Results for crystals that contain phosphorus: longitudinal speed of sound and formation energy

We ran MACE-MPA-0+D3(BJ) calculations in MACE for 18 crystals that contain phosphorus, and the table shows the resulting longitudinal speed of sound and formation energy.

```
crystal        structure  longitudinal speed of sound (km/s)  formation energy (eV/atom)
Al4AsP3O16           I-4                                 4.4                     -2.6532
Al3AsP2O12            C2                                 5.0                     -2.6144
CaAgPO4             Cmcm                                 5.8                     -2.4004
Li6AsPO8              Pm                                 6.8                     -2.3709
InPO4           I4_1/amd                                 6.8                     -2.2138
ZnCdP2O7              C2                                 6.3                     -2.1405
TaPO4               Cmmm                                 6.1                     -2.0907
CsCdP3O6              R3                                 3.8                     -1.8640
Al3BP2N2           P-4m2                                 8.8                     -0.8399
Al5InP6             P31m                                 7.1                     -0.5018
Al4As3P             Pmm2                                 6.4                     -0.4620
Al4SbAsP2          P-42m                                 6.4                     -0.3726
Be2SiGeP4            I-4                                 7.5                     -0.3288
Ga6SbAs2P3            Cm                                 5.1                     -0.3003
Al4Ga2Sb3AsP2         P1                                 5.3                     -0.2666
GaInP2              P3m1                                 5.2                     -0.2554
In5AsP4            I-4m2                                 4.7                     -0.1791
AgBiPI               R3m                                 2.7                     -0.1151
```

At the upper end of the formation energy range is AgBiPI, with -0.1151 eV/atom. At the lower end is Al4AsP3O16, with -2.6532 eV/atom. For these crystals, longitudinal speed of sound and formation energy vary largely independently of each other.

With a longitudinal speed of sound of 6.3 km/s for ZnCdP2O7 and 6.4 km/s for Al4SbAsP2, the two are almost equal in longitudinal speed of sound. Their formation energy values, -2.1405 eV/atom and -0.3726 eV/atom, are not. Averaged over the 8 crystals that contain oxygen, the formation energy is -2.2935 eV/atom. For the remaining crystals it is -0.3622 eV/atom.